# Calculated electronic permittivity, birefringence and band gap of crystals of space group R-3

We calculated electronic permittivity, birefringence and band gap for 10 crystals of space group R-3 with PBEsol. Quantum ESPRESSO was used for all runs. The results are listed below.

| crystal | electronic relative permittivity | birefringence, extraordinary less ordinary index | band gap (eV) |
|---|---|---|---|
| CsAsF6 | 2.068 | 0.014 | 5.1 |
| LiAsF6 | 2.059 | 0.002 | 5.0 |
| RbAsF6 | 2.028 | 0.014 | 5.0 |
| GaInF6 | 2.353 | 0.012 | 4.5 |
| Ba2LaSbO6 | 4.400 | -0.028 | 4.1 |
| Li8SnO6 | 3.308 | 0.024 | 4.0 |
| Li3AlH6 | 3.986 | -0.041 | 3.4 |
| CaSnO3 | 3.895 | -0.094 | 3.1 |
| SrSnO3 | 3.863 | -0.093 | 2.9 |
| BaTiB2O6 | 4.178 | -0.258 | 2.6 |

- In most cases, the crystal with the larger band gap has the lower electronic permittivity.
- The tendency does not hold for Ba2LaSbO6 and SrSnO3. Here Ba2LaSbO6 has the larger band gap, 4.1 eV against 2.9 eV, but a higher electronic permittivity, 4.400 against 3.863.
- The 4 crystals that contain fluorine have a mean electronic permittivity of 2.127. The others have a mean of 3.938.